Crystals that contain zinc, calculated band gap and formation energy

The table lists band gap and formation energy for 9 crystals that contain zinc, calculated with HSE06 in the unnamed plane-wave code.

```
crystal             band gap (eV)  formation energy (eV/atom)
ZnMoO4 (P2/c)               3.744                       −1.79
Mg2ZnSe2S (Cmc2_1)          3.494                       −1.27
Sr2ZnBiP (P2_1/m)           0.782                       −0.94
HfZnCu2Se4 (I-4)            2.105                       −0.80
ZnCd2HgSe4 (Cm)             1.131                       −0.66
Zn6Se5S (C2/m)              0.000                       −0.56
ZnAl2SiAs4 (I-42m)          1.961                       −0.45
ZnGeSe3 (R-3)               0.697                       −0.32
Zr4Ti4ZnAg3 (I4mm)          0.000                       −0.06
```

Where the band gap is larger, the formation energy is usually lower. The trend fails for ZnAl2SiAs4 against Sr2ZnBiP. Band gap: 1.961 eV and 0.782 eV. Formation energy: −0.45 eV/atom and −0.94 eV/atom. So ZnAl2SiAs4 has the larger band gap, yet its formation energy is higher.

Whether each of these crystals can be made is beyond what these calculations show. Some are known only on paper.